Table contents: mean nearest-neighbour distance, density and density of states near the Fermi level of 13 crystals that contain strontium, from rev-vdW-DF2 calculations performed with CP2K 2026.2. Mean atomic mass is determined by the formula and was not computed.

```
crystal   structure  mean nearest-neighbour distance (Å)  mean atomic mass (u)  density (g/cm³)  DOS within 0.2 eV of the Fermi level (states/eV per atom)
SrZn2N2        P2/m                                 2.11                  49.3             5.45                                                       0.21
SrAlGe        P-6m2                                 2.81                  62.4             4.04                                                       0.41
SrZn5        P6/mmm                                 2.74                  69.1             6.13                                                       0.35
SrAg2Si2     I4/mmm                                 2.65                  71.9             5.87                                                       0.29
SrPd2P2      I4/mmm                                 2.55                  72.5             6.74                                                       0.38
Sr2AlPd2       Fdd2                                 2.81                  83.0             5.60                                                       0.55
SrAg2Ge2     I4/mmm                                 2.76                  89.7             6.73                                                       0.31
SrCu2Sb2     P4/nmm                                 2.81                  91.6             6.52                                                       0.32
CsSr4          R-3m                                 4.28                  96.7             2.67                                                       1.27
SrPtGe3        I4mm                                 2.70                 100.1             7.73                                                       0.34
SrAg5        P6/mmm                                 2.92                 104.5             7.93                                                       0.41
NaSrInHg     P4/nmm                                 3.35                 106.5             6.02                                                       0.62
SrPd2Sb2     I4/mmm                                 2.89                 108.8             7.32                                                       0.39
```

The density of states near the Fermi level ranges from 0.21 states/eV per atom for SrZn2N2 to 1.27 states/eV per atom for CsSr4. The data show a general trend of density of states near the Fermi level rising with mean nearest-neighbour distance. Compared with SrPd2P2, SrAg2Ge2 has a larger mean nearest-neighbour distance (2.76 Å against 2.55 Å), while its density of states near the Fermi level is lower (0.31 states/eV per atom against 0.38 states/eV per atom). A further deviation occurs for SrCu2Sb2 and SrZn5. With mean nearest-neighbour distance values of 2.81 Å and 2.74 Å, SrCu2Sb2 has the larger mean nearest-neighbour distance, yet its density of states near the Fermi level (0.32 states/eV per atom) is lower than that of SrZn5 (0.35 states/eV per atom).